For 7 crystals that contain germanium, the Debye temperature and mean nearest-neighbour distance were calculated with LDA using GPAW. The results are tabulated below.

| crystal | structure | elastic Debye temperature (K) | mean nearest-neighbour distance (Å) |
|---|---|---|---|
| PdGe2 | fluorite | 136.4 | 2.5686 |
| GeSn | rock salt | 210.6 | 2.8237 |
| SiGe | NiAs type | 324.8 | 2.5915 |
| GeS | R3m | 384.2 | 2.5449 |
| SiGe | zinc blende | 457.8 | 2.3873 |
| Ge5C3 | P-43m | 559.2 | 2.0685 |
| ZrHfGe2O8 | I-4 | 561.9 | 1.8341 |

- In general, the Debye temperature was lower where the mean nearest-neighbour distance was larger.
- Against this, GeSn had a larger mean nearest-neighbour distance than PdGe2 (2.8237 Å and 2.5686 Å), while its Debye temperature was higher (210.6 K and 136.4 K).
- GeSn had the largest mean nearest-neighbour distance, at 2.8237 Å, and ZrHfGe2O8 the smallest, at 1.8341 Å.
- For PdGe2 the mean nearest-neighbour distance was 2.5686 Å and the Debye temperature 136.4 K. For GeS the mean nearest-neighbour distance was close, at 2.5449 Å, but the Debye temperature was 384.2 K.